Volume per atom and formation energy across crystals of space group C2/m

We ran PET-OMat-S calculations in UPET 0.3.1 on 9 crystals of space group C2/m, and the table shows the resulting volume per atom and formation energy. The mean atomic mass is not a result of the calculations but follows directly from the chemical formula.

| crystal | volume per atom (Å³) | mean atomic mass (u) | formation energy (eV/atom) |
|---|---|---|---|
| Ta3V2CrC6 | 10.16 | 64 | −0.4169 |
| HfTaNb2N4 | 11.21 | 75 | −1.1911 |
| Ni7RuSi4 | 11.29 | 52 | −0.4958 |
| Al3Rh2Ir | 13.58 | 80 | −1.0442 |
| TaW3Si8 | 13.94 | 80 | −0.3453 |
| MnPd | 15.29 | 81 | −0.1466 |
| TiW4 | 16.10 | 157 | −0.0729 |
| TiMo | 16.27 | 72 | 0.0759 |
| TiWSn6 | 22.78 | 118 | 0.3369 |

Looking at the volume per atom, the values span from 10.16 Å³ for Ta3V2CrC6 to 22.78 Å³ for TiWSn6. Sorting the table by formation energy shows the volume per atom mostly rising with it, so crystals with a higher formation energy usually have a larger volume per atom. The tendency does not hold for Ta3V2CrC6 and Al3Rh2Ir. Although the formation energy of Ta3V2CrC6 is higher (−0.4169 eV/atom against −1.0442 eV/atom), its volume per atom is smaller than that of Al3Rh2Ir (10.16 Å³ against 13.58 Å³). If we separate out the 3 crystals that contain titanium, their mean volume per atom is 18.38 Å³, against 12.58 Å³ for the remainder of the table.